### Effective hole mass, mean nearest-neighbour distance and density of crystals that contain sulfur

This table gathers calculated values of the effective hole mass, mean nearest-neighbour distance and density for 10 crystals that contain sulfur. All of them come from PW91 calculations run in VASP.

| crystal | structure | hole mass (mₑ) | mean nearest-neighbour distance (Å) | density (g/cm³) |
|---|---|---|---|---|
| Zn6Te2Se3S | P3m1 | 0.209 | 2.483 | 5.095 |
| Mg2Zn4Se5S | P3m1 | 0.393 | 2.476 | 4.243 |
| Zn3TeSeS | P3m1 | 0.205 | 2.450 | 4.946 |
| Zn2CdHgS4 | P3m1 | 0.315 | 2.430 | 5.103 |
| AlGa2InS6 | R3 | 0.651 | 2.420 | 4.043 |
| AlGaS3 | R3c | 0.635 | 2.397 | 3.541 |
| Li2TaNbS6 | R3 | 0.753 | 2.376 | 4.064 |
| SiTeS | I2_12_12_1 | 0.754 | 2.295 | 3.532 |
| LiBS2 | R3m | 0.792 | 1.972 | 2.215 |
| K2ZnS2O6 | R-3m | 6.914 | 1.857 | 3.212 |

Looking at the effective hole mass column, K2ZnS2O6 stands at the top with 6.914 mₑ, whereas Zn3TeSeS, at 0.205 mₑ, has the smallest effective hole mass of the table. The two properties tend to move in opposite directions: where the mean nearest-neighbour distance is larger, the effective hole mass is usually smaller. A counterexample appears with Zn6Te2Se3S and Zn3TeSeS: with 2.483 Å against 2.450 Å, Zn6Te2Se3S has the larger mean nearest-neighbour distance, and still its effective hole mass is larger, at 0.209 mₑ compared with 0.205 mₑ.